The table below holds the bulk modulus, effective electron mass, shear modulus and transverse speed of sound of 10 crystals of space group C2/m, obtained from PBEsol calculations performed in the unnamed code.

```
crystal       bulk modulus (GPa)  electron mass (mₑ)  shear modulus (GPa)  transverse speed of sound (km/s)
Mg2SiGeO6                  192.1                 0.3                 94.2                             4.479
Li3AlGa2O6                 137.5                 0.5                 87.9                             4.386
La2AlGaO6                  187.3                 0.7                 84.7                             3.490
Al2GaInCu4O8               164.3                 0.6                 62.8                             3.287
CaMgCdO3                   107.1                 0.3                 33.4                             2.749
LaMg2TaO6                  134.2                 0.6                 42.6                             2.718
GaIn2Cu3O6                 144.6                 0.5                 44.7                             2.642
Nb2Mn2O7                   104.9                 1.5                 15.9                             1.890
PbSbS2Br                    32.2                 0.3                 15.7                             1.662
In2ICl                      20.4                 0.2                  8.4                             1.277
```

In most cases, the transverse speed of sound is higher where the shear modulus is higher. GaIn2Cu3O6 departs from this trend: its shear modulus of 44.7 GPa exceeds the 33.4 GPa of CaMgCdO3, yet its transverse speed of sound of 2.642 km/s is lower than the 2.749 km/s of CaMgCdO3. The transverse speed of sound spans from 1.277 km/s for In2ICl to 4.479 km/s for Mg2SiGeO6. The 3 crystals that contain aluminium have a mean transverse speed of sound of 3.721 km/s, the others one of 2.488 km/s.